Crystals of space group I4/mmm, computed density and mean nearest-neighbour distance

Calculations with PBE in VASP 6.6.1 gave density and mean nearest-neighbour distance for 12 crystals of space group I4/mmm. The results are listed below. The mean atomic mass comes from the formula, not from the calculations.

| crystal | density (g/cm³) | mean nearest-neighbour distance (Å) | mean atomic mass (u) |
|---|---|---|---|
| YAl8Cu4 | 4.637 | 2.64 | 43 |
| YSc2In2N5 | 6.186 | 2.29 | 48 |
| Zr3HfC4 | 8.028 | 2.34 | 63 |
| Ba4ZrHf2SnO12 | 7.305 | 2.27 | 65 |
| Rb2SeBr6 | 3.786 | 2.88 | 81 |
| Ba2HfS4 | 4.938 | 2.69 | 83 |
| ZnCd2Se3 | 6.511 | 2.74 | 88 |
| RuMo4 | 10.282 | 2.71 | 97 |
| AgTeSe2 | 6.814 | 2.83 | 98 |
| Sr2HgSn | 6.167 | 3.51 | 124 |
| Ag2Pt | 13.489 | 2.85 | 137 |
| Pt3As | 16.847 | 2.71 | 165 |

A higher mean atomic mass mostly goes with a larger mean nearest-neighbour distance. Pt3As does not follow this. Its mean atomic mass is higher than that of Rb2SeBr6, 165 u against 81 u. Yet its mean nearest-neighbour distance is smaller: 2.71 Å against 2.88 Å. The mean nearest-neighbour distance is largest for Sr2HgSn (3.51 Å) and smallest for Ba4ZrHf2SnO12 (2.27 Å).